### A table of Fermi velocity and mean nearest-neighbour distance for crystals that contain nickel

For this part of the report we calculated the Fermi velocity and mean nearest-neighbour distance of 8 crystals that contain nickel using PBE in VASP, and the results are collected in the table. We did not need any calculation for the mean atomic mass, because it comes straight from the formula.

```
crystal          mean atomic mass (u)  mean Fermi velocity (×10⁵ m/s)  mean nearest-neighbour distance (Å)
NiIrW2 (Pmm2)                  154.65                             4.2                                2.688
NiPtSn2 (P-3m1)                122.80                             8.0                                2.655
FeNiPt (I4mm)                  103.21                             2.9                                2.495
Ni3Pt (P2/m)                    92.79                             2.7                                2.499
CoNiSb2 (P4mm)                  90.29                             3.1                                2.550
NiCuRu (P3m1)                   74.44                             2.9                                2.538
FeCoNi2 (P4mm)                  58.04                             2.9                                2.477
FeNi3 (I4/mmm)                  57.98                             2.4                                2.503
```

The largest mean nearest-neighbour distance we found belongs to NiIrW2, at 2.688 Å. The smallest belongs to FeCoNi2, at 2.477 Å. Crystals with a higher Fermi velocity mostly also have a larger mean nearest-neighbour distance. This does not hold for FeCoNi2 and FeNi3, though: the Fermi velocity of FeCoNi2 is higher (2.9 ×10⁵ m/s compared with 2.4 ×10⁵ m/s), yet its mean nearest-neighbour distance is smaller than that of FeNi3 (2.477 Å compared with 2.503 Å).